# Table of formation energy, minimum direct gap and density for crystals that contain zirconium

The table lists the formation energy, minimum direct gap and density of 6 crystals that contain zirconium, calculated with rSCAN in GPAW 26.7.0.

```
crystal       structure  formation energy (eV/atom)  minimum direct gap (eV)  density (g/cm³)
ZrO2           P4_2/nmc                     -3.7609                      4.8            6.086
ZrO2           fluorite                     -3.7253                      4.3            6.274
SrZrAl2O6         I-42m                     -3.2997                      3.3            5.385
BaZrAl2O6         I-42m                     -3.1601                      3.4            5.834
ZrAl2PbO6         I-42m                     -2.8069                      3.1            7.201
ZrSeO      half-Heusler                     -1.6794                      1.7            5.857
```

The largest minimum direct gap is found for ZrO2 (P4_2/nmc) and the smallest for ZrSeO, with 4.8 eV and 1.7 eV. A higher formation energy mostly goes with a smaller minimum direct gap. BaZrAl2O6 has a higher formation energy than SrZrAl2O6 (-3.1601 eV/atom against -3.2997 eV/atom). Its minimum direct gap, at 3.4 eV, is nevertheless larger than the 3.3 eV of SrZrAl2O6.